Listed are 14 films with (110) faces. For each, electron affinity, band gap and ionisation energy were calculated with r2SCAN, using GPAW. Structure relaxation was carried out with PBEsol prior to the calculations reported here.

```
crystal,crystal structure,film,electron affinity (eV),band gap (eV),ionisation energy (eV)
Cd2TeS(110),–,"9 Å, S at the surface",4.3,1.428,5.73
Cs2PdF6(110),Fm-3m,9.5 Å,5.0,2.564,7.59
CdTe(110),–,"9 Å, Te at the surface",3.6,1.901,5.52
SrCaPBr(110),P4/mmm,9.2 Å,2.5,0.894,3.40
BiVO4(110),I4_1/amd,10.3 Å,5.1,2.766,7.90
GaP(110),zinc blende,17.3 Å,4.2,1.333,5.58
GeSe2(110),I-42d,14.3 Å,4.7,1.642,6.36
HfC(110),zinc blende,7.1 Å,2.9,0.538,3.42
LiAlH4(110),P-43m,5.7 Å,2.3,5.132,7.44
GaN(110),zinc blende,9.5 Å,4.0,2.097,6.07
GaAs(110),zinc blende,6.0 Å,4.8,0.464,5.25
CsCl(110),CsCl type,11.5 Å,0.5,5.256,5.71
RbBr(110),rock salt,9.7 Å,1.2,4.556,5.78
InCuSe2(110),I-42d,8.2 Å,4.3,0.908,5.17
```

The data show a general tendency for band gap to increase as ionisation energy increases. Cs2PdF6(110) departs from the tendency relative to CsCl(110): ionisation energy 7.59 eV against 5.71 eV, band gap 2.564 eV against 5.256 eV. Its band gap is thus smaller although its ionisation energy is higher. The highest ionisation energy in the table is that of BiVO4(110) (7.90 eV), the lowest that of SrCaPBr(110) (3.40 eV). Ionisation energy is almost equal for Cd2TeS(110) (5.73 eV) and RbBr(110) (5.78 eV), whereas band gap is 1.428 eV and 4.556 eV respectively.